Using SIESTA with PBE, we computed the density of states near the Fermi level and net spin moment per atom for a set of 16 films with (001) faces, listed in the table that follows. Structural relaxation was done in a separate step with PBEsol, ahead of these calculations.

| crystal | crystal structure | film | DOS within 0.2 eV of the Fermi level (states/eV per atom) | net moment per atom (μB) |
|---|---|---|---|---|
| FeCo3Si4(001) | – | 9 Å, Fe at the surface | 0.745 | 0.1 |
| Ni3Ru2(001) | – | 9 Å, Ru at the surface | 1.577 | 0.2 |
| Sr2CrO4(001) | I4/mmm | 6.3 Å | 0.416 | 0.3 |
| FeMoSi2(001) | P2_1 | 14.0 Å | 0.840 | 0.3 |
| CoCu3(001) | C2/c | 7.0 Å | 0.838 | 0.4 |
| MnAl2ReSn2(001) | P-4m2 | 18.3 Å | 0.372 | 0.5 |
| Ni2Pt(001) | Immm | 7.7 Å | 1.658 | 0.6 |
| Ni(001) | – | 9 Å, Ni at the surface | 1.649 | 0.7 |
| Co2Cu(001) | P2/m | 18.2 Å | 1.048 | 1.1 |
| CrSb2(001) | Pnnm | 4.7 Å | 0.457 | 1.1 |
| Fe2C(001) | Pnnm | 5.6 Å | 0.822 | 1.2 |
| MnCoSi(001) | Pnma | 6.8 Å | 0.829 | 1.3 |
| MnFe2(001) | Fmmm | 17.8 Å | 1.145 | 1.7 |
| Co(001) | Fd-3m | 4.3 Å | 1.326 | 1.8 |
| Fe2CoO3(001) | I4/mmm | 12.6 Å | 0.577 | 1.8 |
| Fe(001) | bcc | 7.0 Å | 1.077 | 2.6 |

Across this set, knowing the net spin moment per atom of a crystal says little about its density of states near the Fermi level.